The table lists band gap, minimum optical phonon frequency and lattice parameter a for 14 crystals of space group I-42m that contain selenium, calculated at the r2SCAN level with the unnamed code.

```
crystal,band gap (eV),min. optical phonon at Γ (cm⁻¹),a (Å)
Cu2HgSnSe4,0.0,36.0,5.864
CdAg2SnSe4,0.2,27.4,6.009
ZnAl2Se4,2.7,92.0,5.453
CdAu2GeSe4,0.0,-32.2,5.943
Cu2ZnSnSe4,0.0,59.3,5.690
CdCu2SnSe4,0.0,47.9,5.852
ZrZnCu2Se4,1.0,52.6,5.741
Mg2AlCuSe4,1.9,67.9,5.767
Zn2GaAgSe4,1.3,45.9,5.824
Mg2GaCuSe4,1.4,68.0,5.778
CdAg2SiSe4,0.8,27.4,5.833
Cu3SbSe4,0.0,60.4,5.664
Li2CdGeSe4,1.9,56.5,5.811
CdAg2GeSe4,0.3,26.1,5.892
```

Among these crystals, the highest minimum optical phonon frequency belongs to ZnAl2Se4 and the lowest minimum optical phonon frequency to CdAu2GeSe4. A higher minimum optical phonon frequency generally goes with a smaller lattice parameter a across these crystals. Compare Mg2GaCuSe4 with Cu2ZnSnSe4: the minimum optical phonon frequency is 68.0 cm⁻¹ against 59.3 cm⁻¹, while the lattice parameter a is 5.778 Å against 5.690 Å, so the lattice parameter a of Mg2GaCuSe4 is larger despite its higher minimum optical phonon frequency. Phonon frequencies below zero in this table are imaginary frequencies. Their presence means the structure is not stable in this form.